## Table of band gap and volume per atom for crystals of space group C2/m that contain hydrogen

This entry covers 17 crystals of space group C2/m that contain hydrogen. Their band gap and volume per atom were calculated with PBEsol, using VASP. Mean atomic masses are taken from the formulas.

```
crystal       mean atomic mass (u)  band gap (eV)  volume per atom (Å³)
Li2HF                            8          4.833                   8.0
ZnH8Br2N4                       19          4.230                  10.0
Li6H5F                           5          3.696                   7.9
CaH2CClO3                       17          3.499                  11.6
CrH12IN4Cl2                     16          2.192                  12.9
Ba4Sr2H3N3                      64          1.703                  20.8
MnH4Cl2O2                       18          1.499                  12.6
MnH4Br2O2                       28          1.432                  14.3
CrAs4H12ICl2                    28          1.345                  19.1
CaH2CS3Cl                       23          0.394                  18.8
CoH4Cl2O2                       18          0.191                  11.7
HfPbH6                          49          0.000                   8.4
CaHfH6                          28          0.000                   7.6
BaV2Cu3H2O10                    33          0.000                  11.5
BaHfH6                          40          0.000                   9.3
CuH4Cl2O2                       19          0.000                  12.2
CaH2Se3CCl                      41          0.000                  20.3
```

In this table, the mean atomic mass tends to be lower where the band gap is larger. Ba4Sr2H3N3 and CuH4Cl2O2 do not fit the tendency. The band gap is 1.703 eV for Ba4Sr2H3N3 and 0.000 eV for CuH4Cl2O2. The mean atomic mass is 64 u for Ba4Sr2H3N3 and 19 u for CuH4Cl2O2, so the mean atomic mass of Ba4Sr2H3N3 is higher. The mean band gap is 0.000 eV for the 3 crystals that contain hafnium. It is 1.787 eV for the remaining ones.

These results do not settle whether each crystal can be made. Some are purely theoretical.